Here we collect 7 sulfur-doped crystals and list their substitution energy, change in volume per atom and distance to the site's neighbours. All values were calculated with rVV10, using the unnamed plane-wave code.

<table>
<tr><th>crystal</th><th>crystal structure</th><th>defect</th><th>substitution energy (eV)</th><th>change in volume (%)</th><th>mean distance to neighbours (Å)</th></tr>
<tr><td>BiTe</td><td>P-3m1</td><td>S-doped, cell of 36 atoms</td><td>-0.19</td><td>-1.097</td><td>2.846</td></tr>
<tr><td>GeBi2Te4</td><td>R-3m</td><td>S-doped, cell of 28 atoms</td><td>-0.25</td><td>-1.466</td><td>2.815</td></tr>
<tr><td>HfTe2</td><td>CdI2 type</td><td>S-doped, cell of 27 atoms</td><td>-1.29</td><td>-0.956</td><td>2.565</td></tr>
<tr><td>MgCl2</td><td>CdI2 type</td><td>S-doped, +1% biaxial strain in the (0001) plane, cell of 54 atoms</td><td>2.96</td><td>-0.283</td><td>2.513</td></tr>
<tr><td>NbSe2</td><td>P6_3/mmc</td><td>S-doped, cell of 24 atoms</td><td>-0.59</td><td>-0.746</td><td>2.481</td></tr>
<tr><td>TaSe2</td><td>R3m</td><td>S-doped, cell of 24 atoms</td><td>-0.71</td><td>-0.892</td><td>2.474</td></tr>
<tr><td>ZrI2Cl2</td><td>P2/c</td><td>S-doped, cell of 30 atoms</td><td>1.99</td><td>-1.046</td><td>2.461</td></tr>
</table>

The substitution energy runs from -1.29 eV for S-doped HfTe2 up to 2.96 eV for S-doped MgCl2. For this set of crystals, substitution energy and change in volume per atom appear to be unrelated. If we split the table, the 3 crystals that contain tellurium average -0.58 eV in substitution energy, and the rest average 0.91 eV.